For this table we took 8 films with (11-20) faces and ran RPBE calculations in SIESTA to get their band gap, ionisation energy and electron affinity. We did not relax the structures in these runs. That had been done beforehand with PBEsol.

```
crystal           crystal structure             film  band gap (eV)  ionisation energy (eV)  electron affinity (eV)
ZnSiN2(11-20)                  R-3m            5.6 Å          1.447                     4.9                   3.496
Y2AlInN4(11-20)                P3m1            3.6 Å          1.772                     3.4                   1.591
MgCd3Se3S(11-20)                R3m           10.6 Å          1.930                     5.8                   3.841
In4AsP2N(11-20)                 R3m           10.1 Å          0.598                     4.9                   4.271
TaCuO3(11-20)                  R-3c           10.3 Å          1.300                     5.5                   4.165
MgGeN2(11-20)                  P3m1            6.4 Å          1.139                     4.7                   3.564
MgScGaO4(11-20)                 R3m            6.6 Å          3.448                     5.6                   2.169
Si3Sn(11-20)                    R3m  4.0 Å, H-capped          2.151                     5.0                   2.817
```

MgScGaO4(11-20) stood out with the largest band gap of the set, 3.448 eV, and In4AsP2N(11-20) with the smallest band gap, 0.598 eV. Crystals whose electron affinity was larger usually had a band gap that was smaller, with some exceptions.

One exception was MgCd3Se3S(11-20) against ZnSiN2(11-20). MgCd3Se3S(11-20) had the larger electron affinity (3.841 eV against 3.496 eV), yet its band gap was larger, 1.930 eV against 1.447 eV. Likewise, when we put Si3Sn(11-20) next to Y2AlInN4(11-20), Si3Sn(11-20) had the larger electron affinity at 2.817 eV compared with 1.591 eV, but for band gap it was the other way round from what the trend suggested, with 2.151 eV for Si3Sn(11-20) being larger than 1.772 eV for Y2AlInN4(11-20). The 4 crystals that contain nitrogen had a mean band gap of 1.239 eV, compared with 2.207 eV for the others.